# Table of density, volume per atom and band gap for crystals of space group I4/mmm that contain oxygen

For each of 12 crystals of space group I4/mmm that contain oxygen, the table gives the density, volume per atom and band gap as calculated with r2SCAN in the unnamed plane-wave code.

\begin{tabular}{lrrr}
\hline
crystal & density (g/cm³) & volume per atom (Å³) & band gap (eV) \\
\hline
Ba3Tl2O6 & 7.503 & 18.4 & 0.0 \\
Zn3Sn2As2O2 & 6.693 & 17.0 & 0.0 \\
Zr2N2O & 4.226 & 17.8 & 2.0 \\
La2YO2 & 4.494 & 29.5 & 0.0 \\
Ba8Sb4H2O & 5.157 & 34.4 & 1.0 \\
Ba3Ga2O6 & 6.328 & 15.4 & 1.4 \\
Ti2N2O & 3.295 & 14.1 & 1.0 \\
V2Pb3O7 & 9.117 & 12.7 & 0.0 \\
SiO2 & 1.909 & 17.4 & 6.1 \\
NaLiLa2Ti4O12 & 4.934 & 11.6 & 2.4 \\
Ba3In2O6 & 6.405 & 17.4 & 1.4 \\
Mg3In2O5F2 & 4.447 & 13.1 & 0.7 \\
\hline
\end{tabular}

- The volume per atom is largest for Ba8Sb4H2O and smallest for NaLiLa2Ti4O12, at 34.4 Å³ and 11.6 Å³ respectively.
- Within this set, the volume per atom gives no useful indication of the band gap.
- The volume per atom increases steadily down the group: Ba3Ga2O6 15.4 Å³, Ba3In2O6 17.4 Å³, Ba3Tl2O6 18.4 Å³.